For 16 crystals that contain cobalt, we calculated net spin moment per atom, density, degree of spin polarisation near the Fermi level and mean nearest-neighbour distance with PBEsol as implemented in VASP 6.6.1, and the results are collected below.

| crystal | structure | net moment per atom (μB) | density (g/cm³) | degree of spin polarisation (%) | mean nearest-neighbour distance (Å) |
|---|---|---|---|---|---|
| Co2Cu3AgSb2 | R3m | 0.043 | 9.1 | 9.1 | 2.4776 |
| Co3Pd2 | R-3m | 1.185 | 10.5 | 68.0 | 2.5181 |
| ZnCo3Au3Pd | P4mm | 0.683 | 14.1 | 73.5 | 2.6482 |
| GaCoRe2 | Heusler | 0.289 | 15.8 | 47.4 | 2.5747 |
| ZnCoSO | P3m1 | 0.738 | 4.9 | 84.6 | 2.0413 |
| Co5Re3 | Pmm2 | 0.601 | 14.8 | 22.3 | 2.4899 |
| MnCoNi2B2 | Fmm2 | 0.395 | 8.2 | 10.4 | 2.1038 |
| CoNi2Pt | P2/m | 0.840 | 13.1 | 69.2 | 2.5423 |
| AlGaCo2Cu2Ru2 | P4mm | 0.415 | 9.3 | 42.5 | 2.4787 |
| CdCoO3 | P4/mmm | 0.476 | 7.1 | 72.0 | 1.9851 |
| FeCo2Pt | P4/mmm | 1.591 | 12.8 | 45.4 | 2.5622 |
| LaCoCuGe2 | I-4m2 | 0.194 | 7.9 | 37.0 | 2.5535 |
| FeCoNi5Pd | P4/mmm | 1.025 | 9.6 | 77.8 | 2.4604 |
| CoCu5 | R-3m | 0.249 | 7.8 | 65.6 | 2.3451 |
| Co3Pd3Pt2 | P4mm | 0.877 | 13.9 | 37.1 | 2.5604 |
| Fe3CoNi3 | Imm2 | 1.562 | 8.9 | 59.8 | 2.4570 |

The density runs from 4.9 g/cm³ for ZnCoSO up to 15.8 g/cm³ for GaCoRe2. As a rule, crystals with a higher density here also have a larger mean nearest-neighbour distance, though not every pair follows it. The tendency does not hold for FeCoNi5Pd compared with LaCoCuGe2. Although the density of FeCoNi5Pd is higher, at 9.6 g/cm³ against 7.9 g/cm³, its mean nearest-neighbour distance of 2.4604 Å is smaller than the 2.5535 Å of LaCoCuGe2. Taking the 3 crystals that contain platinum on their own gives a mean density of 13.3 g/cm³, against 9.8 g/cm³ for the others.